This table lists the elastic constant C44 and density of 6 crystals of space group Pm-3m that contain germanium, which I calculated with PET-OMAD-S in UPET 0.3.1.

```json
[
  {"crystal": "Ca3GeS", "C44 (GPa)": 17, "density (g/cm³)": 2.67},
  {"crystal": "Ca3GeN", "C44 (GPa)": 40, "density (g/cm³)": 3.20},
  {"crystal": "Ti3AlGe", "C44 (GPa)": 9, "density (g/cm³)": 4.06},
  {"crystal": "Ge", "C44 (GPa)": 13, "density (g/cm³)": 6.40},
  {"crystal": "Sc3GaGe", "C44 (GPa)": 22, "density (g/cm³)": 3.78},
  {"crystal": "Ti3InGe", "C44 (GPa)": 7, "density (g/cm³)": 5.40}
]
```

As a rule, the elastic constant C44 is lower where the density is higher, though not in every case. Against this tendency, the elastic constant C44 of Ca3GeN (40 GPa) is higher than that of Ca3GeS (17 GPa), although Ca3GeN has a higher density (3.20 g/cm³ against 2.67 g/cm³). In this table Ca3GeN reaches the highest elastic constant C44, 40 GPa, while Ti3InGe has the lowest elastic constant C44, 7 GPa.